### Density of states near the Fermi level, change in volume per atom, substitution energy and distance to the site's neighbours of magnesium-doped crystals that contain tantalum, calculated values

The following table holds 6 magnesium-doped crystals that contain tantalum together with their density of states near the Fermi level, change in volume per atom, substitution energy and distance to the site's neighbours, all calculated by me with PBEsol in VASP.

```
crystal     crystal structure                      defect  DOS within 0.4 eV of the Fermi level (states/eV per atom)  change in volume (%)  substitution energy (eV)  mean distance to neighbours (Å)
TiTa3C4                P4/mmm  Mg-doped, cell of 32 atoms                                                       0.27                  0.52                       2.9                           2.2445
TiTaMo2               Heusler  Mg-doped, cell of 32 atoms                                                       1.04                  0.35                       1.7                           2.7678
TiTaAl6                  Cmmm  Mg-doped, cell of 32 atoms                                                       0.30                  1.24                       2.1                           2.8799
HfTi2TaSi8                 Pm  Mg-doped, cell of 24 atoms                                                       0.31                  1.81                       2.5                           2.7295
Ta                        bcc  Mg-doped, cell of 32 atoms                                                       1.23                  0.17                       1.2                           2.8815
Ti7TaSi8                 Pmmm  Mg-doped, cell of 32 atoms                                                       0.59                  0.62                       1.6                           2.7587
```

Among these crystals, the substitution energy of Mg-doped TiTa3C4 is highest, at 2.9 eV, while that of Mg-doped Ta is lowest, at 1.2 eV. The density of states near the Fermi level and the substitution energy tend to move in opposite directions: where the density of states near the Fermi level is higher, the substitution energy is mostly lower. The tendency does not hold for Mg-doped TiTaMo2 and Mg-doped Ti7TaSi8: although the density of states near the Fermi level of Mg-doped TiTaMo2 (1.04 states/eV per atom) is higher than that of Mg-doped Ti7TaSi8 (0.59 states/eV per atom), the substitution energy of Mg-doped TiTaMo2 (1.7 eV) is higher than that of Mg-doped Ti7TaSi8 (1.6 eV). The defects are neutral, and their energies are for atoms exchanged with the pure elements.